On the shear modulus, Debye temperature and bulk modulus of crystals that contain tellurium

We consider here 12 crystals that contain tellurium, whose shear modulus, Debye temperature and bulk modulus were computed with MACE-MPA-0+D3(BJ) in MACE and are listed in the table that follows. Unlike the other columns, the mean atomic mass is fixed by the formula alone and was not calculated.

```
crystal     structure  shear modulus (GPa)  elastic Debye temperature (K)  mean atomic mass (u)  bulk modulus (GPa)
As4Te4SeS        P2/m                  8.2                         133.96                    92                  25
K2LaScTe4        C2/m                 17.4                         196.46                    97                  28
SbAsTe2Se         R3m                 15.8                         171.85                   106                  25
HfTeO4           Cmmm                 59.5                         393.78                    62                 184
Zn3Hg3Te5S       P3m1                 12.8                         149.11                   122                  46
ZnBeHgTe3          Cm                 20.3                         194.33                   110                  53
BeHg4Te5         Imm2                 14.3                         145.61                   145                  43
CdAg2SiTe4      I-42m                 10.6                         144.57                   108                  44
Zn2TeSe          P3m1                 20.2                         218.02                    84                  54
MgHg4Te5         Imm2                 12.9                         139.60                   146                  39
Li3NbTe3Se        R3m                  6.7                         140.22                    72                  15
Ta2Te2S9         Fdd2                  9.8                         164.15                    70                  27
```

Of the crystals in the table, HfTeO4 has the highest bulk modulus, at 184 GPa, and Li3NbTe3Se the lowest, at 15 GPa. There is a general tendency for the bulk modulus to be higher in those crystals whose shear modulus is higher. The tendency does not hold for K2LaScTe4 and Zn3Hg3Te5S. Although the shear modulus of K2LaScTe4 is higher (17.4 GPa as against 12.8 GPa), its bulk modulus of 28 GPa is lower than the 46 GPa of Zn3Hg3Te5S.